Computed electron affinity, ionisation energy and minimum direct gap across films with (001) faces

The table lists electron affinity, ionisation energy and minimum direct gap for 10 films with (001) faces. All values were obtained from HSE06 calculations in Quantum ESPRESSO. Geometry relaxation had been carried out with PBEsol before these calculations.

```
crystal     crystal structure                     film  electron affinity (eV)  ionisation energy (eV)  minimum direct gap (eV)
RbKH2(001)                  –  11 Å, Rb at the surface                   0.628                    3.83                      4.1
CsCl(001)           rock salt                   13.8 Å                   0.817                    6.66                      5.9
SrH2(001)                   –   14 Å, H at the surface                   0.965                    4.81                      3.8
CsBr(001)           rock salt                   10.8 Å                   1.099                    6.41                      5.3
KNaH2(001)                  –  11 Å, Na at the surface                   1.212                    5.03                      4.4
RbBr(001)           rock salt                   10.2 Å                   1.259                    6.59                      5.3
CaS(001)            rock salt                   14.1 Å                   1.982                    5.44                      3.5
Cu2S(001)                   –   8 Å, Cu at the surface                   3.098                    5.24                      2.5
Si(001)               diamond          8.2 Å, H-capped                   3.424                    5.60                      2.2
TiO2(001)                   –   7 Å, Ti at the surface                   3.519                    6.61                      3.2
```

With 5.9 eV, the minimum direct gap of CsCl(001) is the largest in the set. At the other end, Si(001) has 2.2 eV. The data show a tendency for minimum direct gap to be smaller where electron affinity is larger. This does not hold for RbBr(001) and SrH2(001): RbBr(001) has the larger electron affinity (1.259 eV against 0.965 eV), but its minimum direct gap is larger (5.3 eV against 3.8 eV). A further exception is CsBr(001): its electron affinity of 1.099 eV is larger than the 0.628 eV of RbKH2(001), yet its minimum direct gap of 5.3 eV is larger than that of RbKH2(001) (4.1 eV).